Crystals that contain chromium compared by maximum atomic spin moment, Fermi velocity, density of states near the Fermi level and degree of spin polarisation near the Fermi level

Listed below are 9 crystals that contain chromium, each with its maximum atomic spin moment, Fermi velocity, density of states near the Fermi level and degree of spin polarisation near the Fermi level, all calculated with PBE as implemented in SIESTA. Relaxation of the crystal structures was carried out in advance with PBEsol.

| crystal | max. spin moment of an atom (μB) | mean Fermi velocity (×10⁵ m/s) | DOS within 0.2 eV of the Fermi level (states/eV per atom) | degree of spin polarisation (%) |
|---|---|---|---|---|
| MnCrTe2 (P-3m1) | 3.9 | 3.5 | 0.600 | 9 |
| TiCrN2 (P4/mmm) | 2.3 | 5.6 | 0.331 | 11 |
| ScCrH2 (Pmmm) | 2.4 | 3.3 | 0.389 | 13 |
| CrInFeCu (P4mm) | 3.0 | 2.0 | 0.860 | 43 |
| CrFeTe2 (P-3m1) | 3.1 | 3.8 | 0.491 | 67 |
| CrAgO2 (R-3m) | 2.2 | 1.7 | 0.572 | 84 |
| CrAlCo2 (Heusler) | 1.6 | 1.3 | 0.934 | 99 |
| CrCdTeSe (R3m) | 3.8 | 3.1 | 0.491 | 100 |
| CrCdSe2 (R3m) | 4.0 | 3.1 | 0.511 | 100 |

The density of states near the Fermi level ranges from 0.331 states/eV per atom for TiCrN2 to 0.934 states/eV per atom for CrAlCo2. The density of states near the Fermi level and the Fermi velocity move in opposite directions in most cases, though not in every pair of crystals. One departure concerns MnCrTe2 and CrCdTeSe. With a density of states near the Fermi level of 0.600 states/eV per atom, MnCrTe2 exceeds CrCdTeSe (0.491 states/eV per atom), while its Fermi velocity, at 3.5 ×10⁵ m/s, is higher than that of CrCdTeSe, at 3.1 ×10⁵ m/s.